# Cohesive energies for a set of crystals that contain magnesium

The table below lists the cohesive energies of 7 crystals that contain magnesium, as calculated with PBEsol in VASP. The structures on which these results rest had been relaxed with AFQMC beforehand. The column of mean atomic masses is derived from the formulas and not from the calculations.

```
crystal              mean atomic mass (u)  cohesive energy (eV/atom)
MgSe (rock salt)                     51.6                        3.6
MgO (CsCl type)                      20.2                        4.6
MgSe (zinc blende)                   51.6                        3.6
Mg2C (antifluorite)                  20.2                        3.7
MgS (rock salt)                      28.2                        4.0
MgTe (rock salt)                     76.0                        3.1
MgO (rock salt)                      20.2                        5.3
```

A higher mean atomic mass is generally accompanied by a lower cohesive energy in this table. One exception is MgS. Its mean atomic mass of 28.2 u exceeds the 20.2 u of Mg2C, while its cohesive energy, at 4.0 eV/atom, is higher than that of Mg2C, at 3.7 eV/atom. The series MgO (rock salt) 5.3 eV/atom, MgS 4.0 eV/atom, MgSe (rock salt) 3.6 eV/atom, MgTe 3.1 eV/atom differs only in one element, taken from successive rows of the same group. Along it, the cohesive energy decreases throughout. The cohesive energy ranges from 3.1 eV/atom for MgTe to 5.3 eV/atom for MgO (rock salt).